### Crystals that contain sodium: density and mean nearest-neighbour distance

The following table contains the density and mean nearest-neighbour distance of 12 crystals that contain sodium. None of the values are measured. They were obtained from calculations with PET-MAD-S 1.6 in UPET. The column for mean atomic mass comes from the chemical formula alone and not from the calculations.

```
crystal             structure  mean atomic mass (u)  density (g/cm³)  mean nearest-neighbour distance (Å)
NaScHf2O6                Pmm2                 52.09              6.4                                 2.08
NaRhO2                   R-3m                 39.47              6.2                                 2.14
NaAuF4                 I4/mcm                 49.33              6.0                                 2.02
NaTlPb2I6              P4/mmm                140.32              4.7                                 3.39
NaHfAl4                    Pm                 51.57              4.6                                 2.81
Na4WMoO8                F-43m                 35.70              4.5                                 1.95
Na2Nb3S6                  R32                 47.01              4.0                                 2.55
NaHgCl3      cubic perovskite                 65.99              3.8                                 2.83
Na4MgTe2Br2            I4/mmm                 59.03              3.6                                 2.83
CsNaSe                 P4/nmm                 78.29              3.4                                 3.00
KNa2SbCl6                P4/m                 41.95              2.3                                 2.77
NaHF2                    R-3m                 15.50              2.2                                 1.42
```

In this set, NaScHf2O6 stands at the top in density, with 6.4 g/cm³, and NaHF2 at the bottom, with 2.2 g/cm³. No clear connection between the density and the mean nearest-neighbour distance can be seen among these crystals.